## Crystals of space group P3m1 that contain selenium: calculated lattice parameter a, formation energy, elastic constant C13 and density

Table 1 gives calculated values of lattice parameter a, formation energy, elastic constant C13 and density for 7 crystals of space group P3m1 that contain selenium. The calculations used r2SCAN+D3(BJ) and were run in GPAW.

\begin{tabular}{lrrrr}
\hline
crystal & a (Å) & formation energy (eV/atom) & C13 (GPa) & density (g/cm³) \\
\hline
HfSeS & 3.689 & -1.728 & 8 & 6.8 \\
Al4Se3S & 3.700 & -0.869 & 9 & 3.2 \\
SnSeS & 3.740 & -0.512 & 12 & 5.2 \\
In4Se3S & 3.976 & -0.689 & 13 & 5.3 \\
GaIn3Se4 & 3.948 & -0.655 & 11 & 5.4 \\
In2TeSe & 4.163 & -0.542 & 12 & 5.6 \\
Ga2TeSe & 3.921 & -0.528 & 10 & 5.2 \\
\hline
\end{tabular}

Of the crystals listed, In4Se3S has the highest elastic constant C13, at 13 GPa. The lowest elastic constant C13 belongs to HfSeS, at 8 GPa. The data show a tendency for the elastic constant C13 and the lattice parameter a to move together. A crystal with a higher elastic constant C13 mostly has a larger lattice parameter a.

The trend does not hold for SnSeS relative to GaIn3Se4. The elastic constant C13 is higher for SnSeS (12 GPa) than for GaIn3Se4 (11 GPa). The lattice parameter a of SnSeS (3.740 Å) is nonetheless smaller than that of GaIn3Se4 (3.948 Å). The 3 crystals that contain indium have a mean elastic constant C13 of 12 GPa. The remaining crystals average 10 GPa.